**Crystals that contain zinc and their computed density, elastic constant C12 and elastic constant C11**

Calculations with PET-MAD-S 1.6 in UPET 0.3.1 supply the density, elastic constant C12 and elastic constant C11 of 12 crystals that contain zinc, and the table collects the results.

| crystal | structure | density (g/cm³) | C12 (GPa) | C11 (GPa) |
|---|---|---|---|---|
| BaHfZn2 | P4/mmm | 7.825 | 49.4 | 75 |
| ZnIn | CsCl type | 7.404 | 65.3 | 53 |
| LuZnAgP2 | P3m1 | 7.306 | 71.8 | 153 |
| Zn6Bi3As | R-3m | 7.187 | 44.3 | 55 |
| Zn2C | antifluorite | 7.018 | 74.4 | 305 |
| TaZn2BAs4 | I-4 | 6.252 | 61.6 | 100 |
| Zn5Cd2Te7 | R3m | 5.650 | 31.0 | 72 |
| TiZnI6 | R-3 | 5.371 | 13.0 | 39 |
| ZnSiSb2 | I-42d | 5.094 | 41.7 | 83 |
| Zn5TeS4 | R3m | 4.554 | 45.2 | 116 |
| K2ZnCdSb2 | P-6m2 | 4.217 | 23.6 | 81 |
| Li2ZnSiS4 | I-4 | 2.527 | 30.9 | 67 |

The two ends of the table in density are BaHfZn2, with 7.825 g/cm³, and Li2ZnSiS4, with 2.527 g/cm³, the former having the highest density and the latter the lowest density. Crystals with a higher elastic constant C12 tend to have a higher density as well, although this is a tendency rather than a strict rule.

A counterexample is provided by Zn2C, whose elastic constant C12 of 74.4 GPa is higher than the 49.4 GPa of BaHfZn2, while its density (7.018 g/cm³) is nevertheless lower than the 7.825 g/cm³ of BaHfZn2. Zn5Cd2Te7 and Li2ZnSiS4 have nearly the same elastic constant C12, 31.0 GPa and 30.9 GPa, yet their density differs clearly, at 5.650 g/cm³ and 2.527 g/cm³ respectively.